**Mean nearest-neighbour distance and surface energy of films that contain silicon**

Calculations with PET-OMat-S in UPET 0.3.1 were carried out for 7 films that contain silicon, and the resulting mean nearest-neighbour distance and surface energy are collected in the table.

| crystal | crystal structure | film | mean nearest-neighbour distance (Å) | surface energy (J/m²) |
|---|---|---|---|---|
| FeNiSi4(11-20) | R-3m | 7.6 Å | 2.3186 | 1.5 |
| Ru2SiGe(100) | P2_1 | 19.2 Å | 2.4388 | 1.8 |
| YAlSi(110) | Cmcm | 3.7 Å | 2.6606 | 1.3 |
| TiFe2Si(110) | Heusler | 4.0 Å | 2.3758 | 2.4 |
| LuSi2(11-20) | P6/mmm | 4.1 Å | 2.6252 | 0.9 |
| CoNiSi2(001) | P2_1 | 13.3 Å | 2.3115 | 1.1 |
| TiSi(001) | Pnma | 12.4 Å | 2.4749 | 2.3 |

The highest surface energy in the table is found for TiFe2Si(110) (2.4 J/m²), and the lowest surface energy for LuSi2(11-20) (0.9 J/m²). No clear relation between surface energy and mean nearest-neighbour distance is seen in this table.